# Computed values for crystals that contain tantalum: formation energy, volume per atom and Fermi velocity

Calculated formation energy, volume per atom and Fermi velocity are given for 6 crystals that contain tantalum. The calculations were done with PBEsol in VASP.

```
crystal   structure  formation energy (eV/atom)  volume per atom (Å³)  mean Fermi velocity (×10⁵ m/s)
YTaZnRe       F-43m                      0.0633                 17.76                           3.303
TiTaMo2        Imm2                     -0.1573                 15.93                           4.351
HfTaZnRe      F-43m                     -0.1621                 16.53                           2.957
Ta2AlRu      I4/mmm                     -0.1756                 15.77                           4.075
TaVIr2       P4/mmm                     -0.5503                 14.53                           4.314
TaRh2Ir      P4/mmm                     -0.6495                 14.38                           5.678
```

In most cases, a larger volume per atom goes with a lower Fermi velocity. Exceptions may occur. One exception is YTaZnRe compared with HfTaZnRe: YTaZnRe has the larger volume per atom of the two (17.76 Å³ against 16.53 Å³), yet its Fermi velocity is higher (3.303 ×10⁵ m/s against 2.957 ×10⁵ m/s).